# Crystals of space group Pa-3: mean nearest-neighbour distance and formation energy

The table gives calculated values of the mean nearest-neighbour distance and formation energy for 11 crystals of space group Pa-3. The calculations were done in GPAW 26.7.0 with PBEsol. Unlike the other columns, the mean atomic mass was not calculated in the runs but simply worked out from the formula.

```
crystal  mean nearest-neighbour distance (Å)  mean atomic mass (u)  formation energy (eV/atom)
OsTe2                                  2.637                 148.5                       -0.13
PtSe2                                  2.533                 117.7                       -0.24
IrSe2                                  2.483                 116.7                       -0.29
OsSe2                                  2.463                 116.1                       -0.25
OsS2                                   2.279                  84.8                       -0.54
NbAs2                                  2.572                  80.9                        0.18
CuSe2                                  2.418                  73.8                       -0.11
CuBr                                   2.440                  71.7                       -0.30
SiP2                                   2.241                  30.0                       -0.21
TiO2                                   1.982                  26.6                       -2.89
P2C                                    2.148                  24.7                        1.25
```

The largest mean nearest-neighbour distance is found for OsTe2 and the smallest for TiO2, with values of 2.637 Å and 1.982 Å. The mean atomic mass and the mean nearest-neighbour distance seem to follow each other: in most cases, a crystal with a higher mean atomic mass also has a larger mean nearest-neighbour distance. IrSe2 departs from this tendency: its mean atomic mass is higher than that of NbAs2 (116.7 u against 80.9 u), yet its mean nearest-neighbour distance is smaller (2.483 Å against 2.572 Å). A further exception is OsS2. Its mean atomic mass is higher than that of CuBr (84.8 u compared with 71.7 u), yet its mean nearest-neighbour distance (2.279 Å) is smaller than that of CuBr (2.440 Å).